For 7 sulfur vacancies in crystals that contain sulfur, the outward shift of the neighbours and maximum shift of a host atom were computed at the PBEsol level with the unnamed code. The table gives the results.

| crystal | crystal structure | defect | mean outward shift of neighbours (Å) | max. shift of a host atom (Å) |
|---|---|---|---|---|
| In2CS | P3m1 | S vacancy, cell of 35 atoms | -0.15 | 0.29 |
| Ge2SeS | – | S vacancy, sheet, cell of 31 atoms | -0.35 | 0.47 |
| Zn4SeS3 | P3m1 | S vacancy (site 3 of 3), cell of 31 atoms | -0.24 | 0.72 |
| RbLaS2 | R-3m | S vacancy, cell of 27 atoms | 0.13 | 0.13 |
| NiS | R3m | S vacancy, cell of 29 atoms | 0.08 | 0.14 |
| Ta4SeS3N4 | I4mm | S vacancy (next to 4 N, 4 S and 5 Ta), cell of 23 atoms | -0.06 | 0.22 |
| Mg3Zn2S5 | I4/mmm | S vacancy (next to 4 Mg and 2 Zn), cell of 49 atoms | 0.11 | 0.12 |

In most pairs of crystals, the one with the larger maximum shift of a host atom has the smaller outward shift of the neighbours. Compare the S vacancy in Zn4SeS3 and the S vacancy in Ge2SeS: the maximum shift of a host atom is 0.72 Å for the S vacancy in Zn4SeS3 and 0.47 Å for the S vacancy in Ge2SeS, while the outward shift of the neighbours is -0.24 Å and -0.35 Å. Against the tendency, the outward shift of the neighbours of the S vacancy in Zn4SeS3 is larger.